### Crystals of space group P-3m1 that contain sulfur: band gaps

This table holds calculated values of band gaps for 9 crystals of space group P-3m1 that contain sulfur. The calculations used PBE and were run in FLEUR. All crystals entered the calculations in structures previously relaxed with PBE+D3(BJ). Unlike the other columns, the mean atomic mass comes from the formula and not from the calculations.

| crystal | band gap (eV) | mean atomic mass (u) |
|---|---|---|
| In2SeS | 0.56 | 85 |
| Sn2Se3S | 0.52 | 84 |
| Pt2SnS6 | 0.29 | 78 |
| Hf3SnS8 | 0.87 | 76 |
| Sn3Se2S4 | 0.79 | 71 |
| HfSnS4 | 0.89 | 71 |
| WMoS4 | 0.77 | 68 |
| Ga2SeS | 1.21 | 63 |
| Al2SeS | 1.22 | 41 |

The table shows a tendency for the band gap to drop as the mean atomic mass rises. In2SeS and Pt2SnS6 go against this tendency. In2SeS has the higher mean atomic mass (85 u against 78 u), yet its band gap, 0.56 eV, is larger than that of Pt2SnS6, 0.29 eV.